Band gaps of crystals that contain gallium

For 18 crystals that contain gallium, the band gaps were calculated with r2SCAN using GPAW, and the results are collected in the table below. The crystal structures had been relaxed with PBE before these calculations were carried out. The mean atomic mass needs no calculation, since it follows from the formula alone.

| crystal | mean atomic mass (u) | band gap (eV) |
|---|---|---|
| Sc2AlGaO6 (R3) | 28.26 | 5.16 |
| GaAl3N4 (Cm) | 25.84 | 4.00 |
| AlGa5P6 (P3m1) | 46.79 | 1.77 |
| Ga2Fe (P4/mmm) | 65.10 | 0.00 |
| Ga3Ge (Cu3Au type) | 70.45 | 0.00 |
| Nb3Ga3N8 (Pm) | 42.85 | 1.91 |
| CaYGaO4 (I4mm) | 37.53 | 4.32 |
| GaAlN2 (Ima2) | 31.18 | 3.23 |
| AlGaCu2O4 (P2/m) | 35.97 | 1.58 |
| GaCu (P3m1) | 66.63 | 0.00 |
| GaCo4AuS8 (F-43m) | 54.21 | 0.91 |
| Al3GaP2N2 (Pm) | 30.08 | 1.09 |
| Ga2PCl (Pmn2_1) | 51.47 | 0.36 |
| AlGa3As2P2 (Cm) | 55.99 | 1.56 |
| Al2GaAs2P (I-4m2) | 50.75 | 1.75 |
| Ti4GaBiC2 (P-6m2) | 61.77 | 0.00 |
| AlGa2As3 (P3m1) | 65.20 | 1.02 |
| Al2GaAs3 (Imm2) | 58.08 | 1.72 |

Crystals with a larger band gap tend to have a lower mean atomic mass, although the trend is not perfect. Compare AlGa5P6 with Al3GaP2N2: AlGa5P6 has the larger band gap (1.77 eV against 1.09 eV) but the higher mean atomic mass (46.79 u against 30.08 u). For the 3 crystals that contain oxygen, the mean band gap comes to 3.69 eV. For all other crystals it is 1.29 eV. With a band gap of 1.58 eV, AlGaCu2O4 is very close to AlGa3As2P2 (1.56 eV), but the mean atomic mass differs markedly between the two (35.97 u against 55.99 u). Not all of these crystals are necessarily obtainable in practice. Some exist only on paper, and calculations like these cannot settle the question.